## Density, density of states near the Fermi level and lattice parameter a of crystals with the cubic Laves structure that contain aluminium

This table contains calculated values of density, density of states near the Fermi level and lattice parameter a for 8 crystals with the cubic Laves structure that contain aluminium. All calculations were done in VASP 6.6.1 using PBEsol.

```
crystal  density (g/cm³)  DOS within 0.2 eV of the Fermi level (states/eV per atom)  a (Å)
ErAl2               6.21                                                       2.43   7.79
AlCo2               6.86                                                       1.30   6.55
LaAl2               4.89                                                       0.64   8.06
LuAl2               6.72                                                       0.61   7.68
BaAl2               4.30                                                       0.55   8.39
GdAl2               5.84                                                       0.53   7.83
CaAl2               2.49                                                       0.46   7.95
MgAl2               2.34                                                       0.36   7.63
```

With 2.43 states/eV per atom, ErAl2 has the highest density of states near the Fermi level in the table, while MgAl2 has the lowest, 0.36 states/eV per atom. For most crystals in the table, a higher density of states near the Fermi level corresponds to a higher density. This does not hold for ErAl2 and AlCo2: ErAl2 has the higher density of states near the Fermi level of the two, 2.43 states/eV per atom compared with 1.30 states/eV per atom, while its density of 6.21 g/cm³ is lower than the 6.86 g/cm³ of AlCo2.